# Table of density of states near the Fermi level and volume per atom for crystals of two elements

I used VASP with PBE+D3 to calculate the density of states near the Fermi level and volume per atom for 9 crystals of two elements. The table gives the values I obtained.

| crystal | structure | DOS within 0.2 eV of the Fermi level (states/eV per atom) | volume per atom (Å³) |
|---|---|---|---|
| InAu | P4/mmm | 0.423 | 20.77 |
| BP | NiAs type | 0.265 | 10.08 |
| Cu3P | P6_3/mmc | 0.075 | 12.25 |
| Li3Pb | Fm-3m | 0.312 | 17.74 |
| Sr3In | Fm-3m | 0.777 | 39.61 |
| Sr3Ca | Cu3Au type | 1.222 | 50.46 |
| InAu | CsCl type | 0.436 | 20.72 |
| CaTl3 | Cu3Au type | 0.571 | 27.89 |
| LaMg | CsCl type | 1.014 | 29.71 |

In general I found that a higher density of states near the Fermi level goes together with a larger volume per atom, but not in every case. I noticed at least one case that does not fit. With 0.265 states/eV per atom, the density of states near the Fermi level of BP is higher than the 0.075 states/eV per atom of Cu3P, but the volume per atom of BP is smaller, at 10.08 Å³ against 12.25 Å³. I found the highest density of states near the Fermi level for Sr3Ca, at 1.222 states/eV per atom, while the lowest belongs to Cu3P, at 0.075 states/eV per atom.